The table lists lattice parameter a and net spin moment per atom for 6 crystals of space group Pnma that contain boron, calculated with PBE in VASP.

| crystal | a (Å) | net moment per atom (μB) |
|---|---|---|
| Cr2CoB2 | 5.281 | 0.00 |
| V2CrB | 5.313 | 0.00 |
| Fe2NiB | 5.338 | 1.07 |
| MnCr2B | 5.377 | 0.00 |
| SrCo4B | 5.500 | 0.70 |
| BaMn4B | 5.975 | 1.95 |

V2CrB and Fe2NiB have nearly the same lattice parameter a (5.313 Å and 5.338 Å) but clearly different net spin moments per atom (0.00 μB and 1.07 μB). Sorting by lattice parameter a roughly sorts by net spin moment per atom as well, with larger net spin moments per atom mostly among crystals of larger lattice parameter a. The tendency fails for MnCr2B compared with Fe2NiB. Its lattice parameter a is larger (5.377 Å against 5.338 Å), but its net spin moment per atom is smaller (0.00 μB against 1.07 μB). Averaged over the 3 crystals that contain chromium, the net spin moment per atom is 0.00 μB, against 1.24 μB for the rest.